For this numerical experiment the net spin moments per atom of 10 crystals of space group P4mm were calculated with PBE, using GPAW, and the results are collected in the following table. The mean atomic mass listed for each crystal follows from its formula alone and does not come from the calculations.

| crystal | net moment per atom (μB) | mean atomic mass (u) |
|---|---|---|
| Zr4Cr2C3N3 | 0.399 | 45.58 |
| CoIrBi2O6 | 0.322 | 76.51 |
| MnFe4Co2Ni3 | 1.448 | 57.23 |
| Ta3Ru3N4 | 0.054 | 90.21 |
| BaYCuAgO5 | 0.056 | 53.07 |
| CoNi2Cu | 0.691 | 59.97 |
| CoNi2Pt | 0.859 | 92.85 |
| FeBiSO2 | 0.000 | 65.78 |
| Fe4SbP | 0.008 | 62.69 |
| Fe5Co4Ni3Pt2 | 1.692 | 77.23 |

Of all the crystals listed, Fe5Co4Ni3Pt2 shows the largest net spin moment per atom (1.692 μB) and FeBiSO2 the smallest (0.000 μB). The values of mean atomic mass give no useful indication of the net spin moment per atom within this set of crystals. Although the mean atomic mass is almost identical for CoIrBi2O6 (76.51 u) and Fe5Co4Ni3Pt2 (77.23 u), their net spin moment per atom differs markedly, at 0.322 μB against 1.692 μB.